**Calculated density, band gap and mean nearest-neighbour distance of crystals that contain gallium**

Below you will find 11 crystals that contain gallium, together with their density, band gap and mean nearest-neighbour distance. These numbers were calculated using CP2K 2026.2 and rev-vdW-DF2.

| crystal | density (g/cm³) | band gap (eV) | mean nearest-neighbour distance (Å) |
|---|---|---|---|
| AlGa3As2P2 (Pm) | 4.2 | 0.82 | 2.408 |
| GaGe2SbS5 (P3m1) | 4.4 | 0.24 | 2.627 |
| LiGaTe2 (R3m) | 4.6 | 0.00 | 2.631 |
| Al3Ga2Sb5 (Imm2) | 4.6 | 0.56 | 2.691 |
| GaAlN2 (R3m) | 4.6 | 2.48 | 1.913 |
| GaIn3Se2S2 (P3m1) | 4.8 | 0.21 | 2.581 |
| GaIn2Sb3 (Imm2) | 5.4 | 0.00 | 2.759 |
| Ti3Ga (P6_3/mmc) | 5.5 | 0.00 | 2.783 |
| AlGaInN3 (P2_1) | 5.6 | 1.53 | 1.958 |
| LaGa3Rh (I4mm) | 7.4 | 0.00 | 2.625 |
| Ga2Pt (antifluorite) | 10.3 | 0.00 | 2.599 |

Broadly speaking, where the band gap is larger, the mean nearest-neighbour distance is smaller. Not every pair follows this. The mean nearest-neighbour distance of Al3Ga2Sb5 (2.691 Å) is larger than that of Ga2Pt (2.599 Å), even though Al3Ga2Sb5 has a larger band gap, 0.56 eV against 0.00 eV. Averaged over the 4 crystals that contain aluminium, the band gap is 1.35 eV, compared with 0.06 eV for the remaining crystals.